### Distance to the site's neighbours, density of states near the Fermi level and change in volume per atom for a set of point defects in crystals that contain carbon

This table gives the distance to the site's neighbours, density of states near the Fermi level and change in volume per atom for 14 point defects in crystals that contain carbon. The values come from calculations with PBEsol, done in Quantum ESPRESSO.

```
crystal   crystal structure                                          defect  mean distance to neighbours (Å)  DOS within 0.4 eV of the Fermi level (states/eV per atom)  change in volume (%)
Mn3AlC                Pm-3m                                         12.5% B                             1.92                                                       0.86                 0.801
ZrWC2                 P-6m2                                          25% Hf                             2.34                                                       0.58                -0.335
HfMoC                  P31m                       B-doped, cell of 27 atoms                             2.23                                                       0.54                 0.772
Mo2C                   Pbcn                                           25% B                             2.14                                                       0.54                 1.160
Nb3VC2N2               P3m1                                        12.5% Cl                             2.32                                                       0.42                 2.199
Ti4CN3                 Cmmm                                         8.33% F                             2.28                                                       0.38                 1.379
Ta2C              CdI2 type                       B-doped, cell of 27 atoms                             2.21                                                       0.31                 0.533
LaC2                 I4/mmm                       B-doped, cell of 24 atoms                             1.41                                                       0.31                 1.210
Ta3Nb2C5               R-3m                                          25% Hf                             2.27                                                       0.31                 0.979
Zr2CS              P6_3/mmc                                          25% Cl                             2.79                                                       0.30                 0.905
ZrTa4C5                R-3m                                           20% B                             2.27                                                       0.30                 1.681
Hf2Al4C5               R-3m                       B-doped, cell of 33 atoms                             2.08                                                       0.20                 1.348
Zr2Al4C5               R-3m                                        8.33% Cd                             2.26                                                       0.19                 1.919
HfC                  I4/mmm  6.25% P, +1% biaxial strain in the (001) plane                             2.44                                                       0.16                 1.207
```

The distance to the site's neighbours of Zr2CS with 25% Cl is 2.79 Å, the largest in the table. The distance to the site's neighbours of B-doped LaC2 is 1.41 Å, the smallest. In this table, the distance to the site's neighbours and the density of states near the Fermi level show no clear relation. B-doped HfMoC and Zr2Al4C5 with 8.33% Cd are close in distance to the site's neighbours (2.23 Å, 2.26 Å). They differ clearly in density of states near the Fermi level (0.54 states/eV per atom, 0.19 states/eV per atom). The distance to the site's neighbours averages 2.42 Å over the 4 crystals that contain zirconium. Over the rest it averages 2.13 Å.